Ionisation energy and minimum direct gap of sheets that contain indium

For 6 sheets that contain indium I computed the ionisation energy and minimum direct gap with r2SCAN. The calculations were carried out in VASP, and the table summarizes the results. The crystal structures were relaxed beforehand with PBE+D3(BJ).

| crystal | form | ionisation energy (eV) | minimum direct gap (eV) |
|---|---|---|---|
| InS | turned 180°, S over S | 6.47 | 2.05 |
| InTe | 3 layers | 5.11 | 1.18 |
| In2Te5 | 2 layers | 5.17 | 1.27 |
| InSe | parallel, Se over a hollow | 5.91 | 1.48 |
| InAgI4 | single layer | 5.81 | 1.20 |
| MgIn2Se4 | 2 layers | 5.61 | 1.04 |

In this set, the minimum direct gap is largest for InS and smallest for MgIn2Se4, at 2.05 eV and 1.04 eV respectively. As a rule, though not without exception, a crystal with a higher ionisation energy also has a larger minimum direct gap here. An exception is InAgI4: its ionisation energy of 5.81 eV is higher than that of In2Te5 (5.17 eV), but its minimum direct gap is smaller, 1.20 eV compared with 1.27 eV.